**Films that contain zinc and their minimum direct gap, mean nearest-neighbour distance and electron affinity**

Below are 20 films that contain zinc. For each, the minimum direct gap, mean nearest-neighbour distance and electron affinity are given. The values come from PBEsol calculations in VASP.

| crystal | crystal structure | film | minimum direct gap (eV) | mean nearest-neighbour distance (Å) | electron affinity (eV) |
|---|---|---|---|---|---|
| MgZnHgTe3(100) | Imm2 | 8.9 Å | 1.314 | 2.6833 | 3.94 |
| Mg2Zn2SeS3(11-20) | P3m1 | 7.9 Å | 2.677 | 2.3321 | 3.44 |
| MgZnSe2(11-20) | P3m1 | 10.2 Å | 2.263 | 2.4448 | 3.70 |
| La2ZnNiO6(11-20) | R-3 | 5.5 Å | 0.330 | 1.9553 | 5.75 |
| MgZn2Te3(11-20) | P3m1 | 8.7 Å | 2.005 | 2.6193 | 3.41 |
| Zn5TeSeS3(100) | Imm2 | 7.9 Å | 1.497 | 2.3331 | 3.66 |
| Zn3Te2Se(100) | Imm2 | 6.3 Å | 1.864 | 2.4692 | 3.77 |
| BaZn2As2(101) | I4/mmm | 3.9 Å | 0.600 | 2.5792 | 3.41 |
| ZnSiN2(11-20) | R-3m | 5.6 Å | 1.120 | 1.8282 | 4.24 |
| Zn2TeS(10-10) | – | 7 Å, S at the surface | 1.788 | 2.3586 | 4.06 |
| ZnHgS2(11-20) | – | 8 Å, S at the surface | 1.403 | 2.3320 | 4.47 |
| ZnTe(10-10) | P6_422 | 6.2 Å | 1.333 | 2.5741 | 3.79 |
| ZnSiP2(110) | I-42d | 9.5 Å | 1.081 | 2.2481 | 4.69 |
| Zn2HgTe3(11-20) | P3m1 | 6.6 Å | 1.356 | 2.6235 | 3.77 |
| Mg2ZnO3(001) | I4/mmm | 6.3 Å | 3.099 | 2.0934 | 2.46 |
| MgZnCd2O4(11-20) | P3m1 | 5.1 Å | 1.159 | 1.9932 | 4.47 |
| Zn2PI(11-20) | P3m1 | 8.1 Å | 1.892 | 2.3641 | 3.50 |
| MgZnTe2(11-20) | R3m | 6.6 Å | 2.003 | 2.6353 | 3.64 |
| MgZnO2(001) | – | 8 Å, Zn at the surface | 2.573 | 2.1052 | 3.68 |
| HgZnTe2(11-20) | R3m | 8.9 Å | 1.087 | 2.6448 | 4.00 |

The minimum direct gap ranges from 0.330 eV for La2ZnNiO6(11-20) to 3.099 eV for Mg2ZnO3(001). There is a negative tendency. Where the minimum direct gap is larger, the electron affinity is mostly smaller. An exception: Zn2TeS(10-10) has a larger minimum direct gap than BaZn2As2(101) (1.788 eV against 0.600 eV). Its electron affinity is larger all the same (4.06 eV against 3.41 eV). Of the crystals listed, 8 contain magnesium. Mean minimum direct gap: 2.137 eV. Mean for the remainder: 1.279 eV.